Listed below are 17 crystals that contain tin with their mean nearest-neighbour distance and formation energy, calculated in VASP at the r2SCAN level. The mean atomic mass is taken from the formula, not calculated.

| crystal | structure | mean nearest-neighbour distance (Å) | formation energy (eV/atom) | mean atomic mass (u) |
|---|---|---|---|---|
| SnSiO4 | Fmmm | 1.7071 | -2.148 | 35.1 |
| RbSn2As3O12 | R-3 | 1.7967 | -1.643 | 41.1 |
| ZnBeGeSnP4 | Ama2 | 2.2943 | -0.239 | 48.7 |
| MgGeSnS3 | P3m1 | 2.7034 | -0.682 | 52.0 |
| Cu2ZnSnS4 | Pmn2_1 | 2.3159 | -0.575 | 54.9 |
| Si3Ge9Sn4 | P3m1 | 2.4858 | 0.089 | 75.8 |
| Zr3Ge4Sn | P-43m | 2.6649 | 0.198 | 85.4 |
| Na2HgSnTe2S2 | Fmm2 | 2.6128 | -0.633 | 85.6 |
| CdSn2PbS4 | P4/mmm | 2.8851 | -0.508 | 85.7 |
| GeSn3Se4 | P4/mmm | 2.9037 | -0.322 | 93.1 |
| SrSn2As2 | R-3m | 2.8715 | -0.637 | 95.0 |
| Si3Sn4Pb | Pmm2 | 2.6174 | 0.198 | 95.8 |
| Sr4AlIn3Sn4 | P3m1 | 3.0433 | -0.602 | 99.7 |
| Ge4Sn3Te7 | C2/m | 3.0124 | -0.102 | 110.0 |
| CdHgSn2Se2 | Pmma | 2.8436 | -0.235 | 118.1 |
| EuSn3 | Cu3Au type | 3.3533 | -0.491 | 127.0 |
| CuAu3Sn2 | Immm | 2.7513 | -0.059 | 148.6 |

The mean nearest-neighbour distance and the mean atomic mass tend to rise together: where the mean nearest-neighbour distance is larger, the mean atomic mass is mostly higher as well. The tendency does not hold for GeSn3Se4 compared with CuAu3Sn2. Although the mean nearest-neighbour distance of GeSn3Se4 is larger, at 2.9037 Å against 2.7513 Å, its mean atomic mass of 93.1 u is lower than the 148.6 u of CuAu3Sn2. The comparison of MgGeSnS3 with Na2HgSnTe2S2 gives a further exception. Although the mean nearest-neighbour distance of MgGeSnS3 is larger (2.7034 Å against 2.6128 Å), its mean atomic mass is lower than that of Na2HgSnTe2S2 (52.0 u against 85.6 u). The mean nearest-neighbour distance ranges from 1.7071 Å for SnSiO4 to 3.3533 Å for EuSn3. MgGeSnS3 and CuAu3Sn2 have nearly the same mean nearest-neighbour distance (2.7034 Å and 2.7513 Å) but clearly different mean atomic masses (52.0 u and 148.6 u). Calculations of this kind do not show whether all of these crystals can be made. Some exist only on paper.